Band gap, electron affinity and ionisation energy in films that contain oxygen

Calculations with vdW-DF, performed in SIESTA 5.4.2, provide the band gap, electron affinity and ionisation energy of 7 films that contain oxygen, which are shown in the table. The atomic positions and cell shapes were optimized in advance with another method, r2SCAN.

| crystal | crystal structure | film | band gap (eV) | electron affinity (eV) | ionisation energy (eV) |
|---|---|---|---|---|---|
| ScInO3(11-20) | R3c | 5.4 Å | 2.02 | 4.470 | 6.492 |
| Cu2O(311) | Pn-3m | 3.8 Å | 0.70 | 4.285 | 4.983 |
| Ta2O5(010) | Cmmm | 13.0 Å | 0.95 | 4.614 | 5.568 |
| NbVO4(100) | P-42_1m | 7.0 Å | 0.24 | 4.944 | 5.188 |
| YAsO4(001) | I4_1/a | 8.4 Å | 3.88 | 3.357 | 7.241 |
| GeSnO4(010) | Cmmm | 6.6 Å | 1.40 | 6.313 | 7.710 |
| GeO2(001) | P4_12_12 | 10.8 Å | 2.31 | 5.724 | 8.030 |

- The largest band gap in the table belongs to YAsO4(001) (3.88 eV), while NbVO4(100) has the smallest (0.24 eV).
- As a rule, though not without exceptions, the crystals whose ionisation energy is higher are also those whose band gap is larger.
- Not every pair follows this rule. With 5.188 eV against 4.983 eV, NbVO4(100) has a higher ionisation energy than Cu2O(311), but its band gap is smaller: 0.24 eV compared with 0.70 eV.